# Results for crystals of space group R3m: density, minimum direct gap and volume per atom

The table lists density, minimum direct gap and volume per atom for 16 crystals of space group R3m, calculated with r2SCAN in VASP 6.6.1. The column for mean atomic mass is derived from the composition alone.

| crystal | density (g/cm³) | minimum direct gap (eV) | mean atomic mass (u) | volume per atom (Å³) |
|---|---|---|---|---|
| PbZrO3 | 7.803 | 3.55 | 69 | 14.7 |
| BiSbSe3 | 6.942 | 0.49 | 114 | 27.2 |
| MgPbTeSe | 6.563 | 1.43 | 110 | 27.7 |
| Al2BiSb | 5.155 | 0.79 | 96 | 31.0 |
| AlCdAsSe | 4.793 | 1.61 | 73 | 25.4 |
| MgSnO3 | 4.771 | 2.60 | 38 | 13.3 |
| MgSnO2 | 4.725 | 0.57 | 44 | 15.4 |
| NaAsBrN | 4.627 | 1.74 | 48 | 17.2 |
| Al3GaSbAs3 | 4.229 | 0.56 | 62 | 24.4 |
| InSiP | 4.061 | 1.15 | 58 | 23.7 |
| CsGeCl3 | 3.225 | 2.32 | 62 | 32.1 |
| Al3B2As2P3 | 3.224 | 0.86 | 35 | 17.8 |
| Al4SbP3 | 2.973 | 1.10 | 40 | 22.5 |
| RbS3Br | 2.581 | 1.94 | 52 | 33.7 |
| NaNO3 | 2.400 | 3.09 | 17 | 11.8 |
| LiNO3 | 2.089 | 3.00 | 14 | 11.0 |

The largest value of density is found for PbZrO3, the smallest for LiNO3. The two values are 7.803 g/cm³ and 2.089 g/cm³. In general, where the density is higher, the mean atomic mass is higher too.

MgSnO3 and CsGeCl3 deviate from this tendency. MgSnO3 has the higher density of the two (4.771 g/cm³ against 3.225 g/cm³), yet its mean atomic mass is lower than that of CsGeCl3 (38 u against 62 u). Density is mean atomic mass divided by volume per atom. For CsGeCl3 the volume per atom is 32.1 Å³, for MgSnO3 it is 13.3 Å³. The larger volume makes CsGeCl3 the less dense of the two, even with its heavier atoms. Averaged over the 3 crystals that contain selenium, the density is 6.099 g/cm³. Averaged over the rest, it is 3.989 g/cm³.